## Table of mean nearest-neighbour distance and Debye temperature for elemental crystals

Using Quantum ESPRESSO and LDA, the mean nearest-neighbour distance and Debye temperature were calculated for 8 elemental crystals, as listed in the table below.

| crystal | mean nearest-neighbour distance (Å) | elastic Debye temperature (K) |
|---|---|---|
| Co (hcp) | 2.41 | 571 |
| Co (fcc) | 2.42 | 568 |
| Fe (bcc) | 2.38 | 552 |
| Mg (hcp) | 3.12 | 398 |
| Cu (fcc) | 2.49 | 393 |
| Ta (bcc) | 2.82 | 263 |
| Ag (fcc) | 2.83 | 247 |
| Te (P3_121) | 2.92 | 210 |

Of all the crystals listed, Mg comes out with the largest mean nearest-neighbour distance (3.12 Å), while Fe has the smallest (2.38 Å). The mean nearest-neighbour distance mostly falls as the Debye temperature rises. It does not hold for Mg and Ta. Here the crystal with the higher Debye temperature, Mg (398 K against 263 K), is also the one whose mean nearest-neighbour distance is larger (3.12 Å against 2.82 Å). Take Mg and Cu: their Debye temperature hardly differs (398 K versus 393 K), yet their mean nearest-neighbour distance is 3.12 Å and 2.49 Å.